## Computed surface energy, density of states near the Fermi level and work function of films with (001) faces

The table below lists 14 films with (001) faces together with their surface energy, density of states near the Fermi level and work function, all of which were calculated with PBEsol in GPAW 26.7.0.

| crystal | crystal structure | film | surface energy (J/m²) | DOS within 0.2 eV of the Fermi level (states/eV per atom) | work function (eV) |
|---|---|---|---|---|---|
| NiRuMo(001) | C2/m | 18.0 Å | 3.3 | 1.083 | 4.89 |
| WGe2(001) | I4/mmm | 8.2 Å | 1.8 | 0.656 | 4.57 |
| K(001) | bcc | 13.0 Å | 0.1 | 0.819 | 2.17 |
| In(001) | I4/mmm | 13.6 Å | 0.5 | 0.431 | 4.13 |
| YSb(001) | rock salt | 9.2 Å | 0.7 | 0.145 | 3.98 |
| Li4RhH4(001) | I4/m | 8.1 Å | 0.7 | 0.178 | 3.11 |
| Ni3Pd2(001) | Immm | 13.3 Å | 1.9 | 1.673 | 4.75 |
| Cu2Pt(001) | I4/mmm | 4.9 Å | 1.9 | 0.485 | 4.46 |
| Sr2AuC(001) | Cmcm | 5.0 Å | 0.6 | 1.471 | 3.06 |
| Ta2VC3(001) | Immm | 13.8 Å | 3.8 | 0.590 | 4.12 |
| ZnAl2(001) | Immm | 8.5 Å | 1.1 | 0.361 | 3.87 |
| PtMo(001) | Pmma | 9.8 Å | 2.5 | 0.949 | 5.22 |
| Rh(001) | fcc | 9.4 Å | 2.8 | 1.523 | 5.20 |
| Ru2Si(001) | Pnma | 11.1 Å | 2.7 | 0.844 | 4.68 |

Of all the crystals in the table, PtMo(001) has the largest work function, at 5.22 eV, whereas K(001) has the smallest work function, at 2.17 eV. Crystals with a higher surface energy tend to have a larger work function as well, although this is a tendency rather than a strict rule. Compare Ta2VC3(001) with Ni3Pd2(001): Ta2VC3(001) has the higher surface energy, 3.8 J/m² against 1.9 J/m², while its work function of 4.12 eV is smaller than the 4.75 eV of Ni3Pd2(001). Another case runs against the tendency too. The surface energy of ZnAl2(001) is higher than that of In(001), 1.1 J/m² as against 0.5 J/m², but ZnAl2(001) shows a smaller work function, 3.87 eV as opposed to 4.13 eV.